Computed band gaps, crystals of space group P4/mmm

The data set covers 8 crystals of space group P4/mmm. Their band gaps are computed values, from PBE+D3(BJ) calculations run in PySCF. The calculations use structures previously relaxed with a different method, PBEsol. Please note that the mean atomic mass is fixed by the formula alone and is not one of the calculated quantities.

| crystal | band gap (eV) | mean atomic mass (u) |
|---|---|---|
| CsAgClF | 0.80 | 74 |
| Cs2IBr | 4.11 | 118 |
| CsRbClF | 4.54 | 68 |
| GaAlN2 | 1.03 | 31 |
| CsKClF | 4.38 | 57 |
| Sr2TeS | 2.05 | 84 |
| CsPbIBr2 | 1.28 | 125 |
| Ba2SeS | 2.05 | 96 |

Across these entries, mean atomic mass does not follow band gap in any obvious way. CsRbClF has the largest band gap of all entries, at 4.54 eV. At the other end is CsAgClF, with 0.80 eV.